The values in this table are formation energy, volume per atom and density for 7 crystals that contain potassium, calculated in VASP at the HSE06 level.

```json
[
  {"crystal": "KNaTaNbO6 (Pmmm)", "formation energy (eV/atom)": -2.693, "volume per atom (Å³)": 12.419, "density (g/cm³)": 5.776},
  {"crystal": "KNaNb2O6 (Pmma)", "formation energy (eV/atom)": -2.630, "volume per atom (Å³)": 12.372, "density (g/cm³)": 4.616},
  {"crystal": "KNaNb2O6 (P4/mmm)", "formation energy (eV/atom)": -2.629, "volume per atom (Å³)": 12.374, "density (g/cm³)": 4.615},
  {"crystal": "KNO3 (R3m)", "formation energy (eV/atom)": -1.002, "volume per atom (Å³)": 16.103, "density (g/cm³)": 2.085},
  {"crystal": "KLiZnTe2 (I-4m2)", "formation energy (eV/atom)": -0.988, "volume per atom (Å³)": 28.996, "density (g/cm³)": 4.199},
  {"crystal": "KLiCdTe2 (I-4m2)", "formation energy (eV/atom)": -0.981, "volume per atom (Å³)": 31.699, "density (g/cm³)": 4.334},
  {"crystal": "K2S3 (Cmc2_1)", "formation energy (eV/atom)": -0.860, "volume per atom (Å³)": 28.031, "density (g/cm³)": 2.066}
]
```

The highest density in the table belongs to KNaTaNbO6 (5.776 g/cm³), and the lowest to K2S3 (2.066 g/cm³). The density and the formation energy broadly run in opposite directions here. A higher density usually means a lower formation energy, though not in every case. An example that does not fit is KLiCdTe2 against KNO3: 4.334 g/cm³ against 2.085 g/cm³ in density, but -0.981 eV/atom against -1.002 eV/atom in formation energy, so the formation energy of KLiCdTe2 is higher. Splitting the table helps here: the 3 crystals that contain niobium average 5.002 g/cm³ in density, the others 3.171 g/cm³.

It is worth remembering that a calculation of this type cannot say whether a crystal can be made. Some of the ones listed here exist only on paper.